Mean nearest-neighbour distance and density in crystals that contain oxygen

For 17 crystals that contain oxygen, mean nearest-neighbour distance and density were calculated with PET-MAD-S 1.6, using UPET. The table gives the results. No calculation went into the mean atomic mass. It is taken from the formula.

| crystal | mean nearest-neighbour distance (Å) | mean atomic mass (u) | density (g/cm³) |
|---|---|---|---|
| CuBiSeO (P4/nmm) | 2.42 | 91.87 | 8.771 |
| In4SeSO4 (Pmmm) | 2.25 | 63.43 | 6.075 |
| Lu2O3 (P-3m1) | 2.21 | 79.59 | 10.454 |
| Ba2LaNbO6 (C2/m) | 2.18 | 60.25 | 6.191 |
| BaSrRuO4 (I4mm) | 2.17 | 55.72 | 6.445 |
| La4LuSc3O12 (P-1) | 2.16 | 52.87 | 6.480 |
| SrTaNO2 (Ama2) | 2.13 | 62.91 | 7.995 |
| SrTaNb2O6 (Amm2) | 2.04 | 55.04 | 7.191 |
| MgSnBi2O6 (Cm) | 2.03 | 65.70 | 7.888 |
| LaLuAl2O6 (R32) | 1.98 | 46.38 | 7.396 |
| Mg3ZnO4 (P-43m) | 1.97 | 25.29 | 3.550 |
| Li8HfO6 (R-3) | 1.92 | 22.00 | 4.174 |
| LiGaMo2O8 (P-1) | 1.80 | 33.05 | 4.237 |
| MgGeO3 (C2/c) | 1.80 | 28.99 | 4.433 |
| Zn4SO7 (F-43m) | 1.77 | 33.80 | 4.898 |
| GeO2 (Cc) | 1.74 | 34.88 | 3.589 |
| TiSi2O6 (C2) | 1.64 | 22.23 | 2.557 |

As a rule, where the density is higher, the mean atomic mass is higher too. The tendency does not always hold. For LaLuAl2O6, the density is higher than for In4SeSO4 (7.396 g/cm³ against 6.075 g/cm³), and still its mean atomic mass is lower (46.38 u against 63.43 u). Volume per atom decides it. For In4SeSO4 it is 17.338 Å³, for LaLuAl2O6 only 10.413 Å³. Because density is mean atomic mass over volume per atom, In4SeSO4 ends up less dense than LaLuAl2O6 in spite of its heavier atoms.